The following table gives the mean nearest-neighbour distances of 11 crystals that contain lead, as calculated in GPAW 26.7.0 with PBE. The mean atomic mass column follows from the chemical formula and does not depend on the calculations.

| crystal | structure | mean nearest-neighbour distance (Å) | mean atomic mass (u) |
|---|---|---|---|
| FePb2H6 | Fm-3m | 1.843 | 53 |
| Mg4SnPbO8 | F-43m | 2.054 | 39 |
| Ti2SnPbS6 | P4/mmm | 2.573 | 61 |
| CdPbS2 | R3m | 2.638 | 96 |
| BaV2PbSe6 | P-6m2 | 2.703 | 92 |
| SnPb2S3 | P-3m1 | 2.962 | 105 |
| HgPbSe2 | R-3m | 2.967 | 141 |
| BaPbAsBr | Pmm2 | 2.978 | 125 |
| GePbSe2 | P4/mmm | 2.985 | 109 |
| Pb2Bi | P6/mmm | 3.326 | 208 |
| K3NaPb8 | P3m1 | 3.525 | 150 |

In most cases, a higher mean atomic mass goes together with a larger mean nearest-neighbour distance. Compare HgPbSe2 and GePbSe2: the mean atomic mass is higher for HgPbSe2 (141 u as opposed to 109 u), yet the mean nearest-neighbour distance of HgPbSe2 is smaller, at 2.967 Å against 2.985 Å. The mean nearest-neighbour distance ranges from 1.843 Å for FePb2H6 to 3.525 Å for K3NaPb8.